### Minimum direct gap, electron affinity and ionisation energy across films that contain hydrogen

What follows are the calculated minimum direct gap, electron affinity and ionisation energy of 7 films that contain hydrogen. The method was PBE0@PBE, and the program was GPAW. These calculations start from structures relaxed with PBE.

| crystal | crystal structure | film | minimum direct gap (eV) | electron affinity (eV) | ionisation energy (eV) |
|---|---|---|---|---|---|
| SrCaH4(100) | Pmn2_1 | 9.3 Å | 4.821 | 0.555 | 5.357 |
| CsMgHCl2(11-20) | – | 7 Å, H at the surface | 5.895 | 0.682 | 6.577 |
| SrCa2H2F4(110) | – | 10 Å, H at the surface | 6.286 | 0.721 | 7.005 |
| NaH(110) | rock salt | 6.8 Å | 5.133 | 0.815 | 5.372 |
| Ca2HF3(010) | – | 8 Å, H at the surface | 6.016 | 1.116 | 6.581 |
| NaHClF(11-20) | R3m | 8.1 Å | 7.053 | 1.660 | 8.713 |
| AlH3(11-20) | R-3c | 4.5 Å | 4.897 | 2.625 | 7.459 |

At the top of the electron affinity scale sits AlH3(11-20), with 2.625 eV. At the bottom sits SrCaH4(100), with 0.555 eV. In most cases, the crystals with the larger electron affinity also show the higher ionisation energy. NaH(110) and CsMgHCl2(11-20) go against this tendency. NaH(110) has the larger electron affinity, 0.815 eV against 0.682 eV. Yet its ionisation energy is lower, 5.372 eV against 6.577 eV. The 3 crystals that contain calcium have a mean electron affinity of 0.797 eV. The others average 1.446 eV.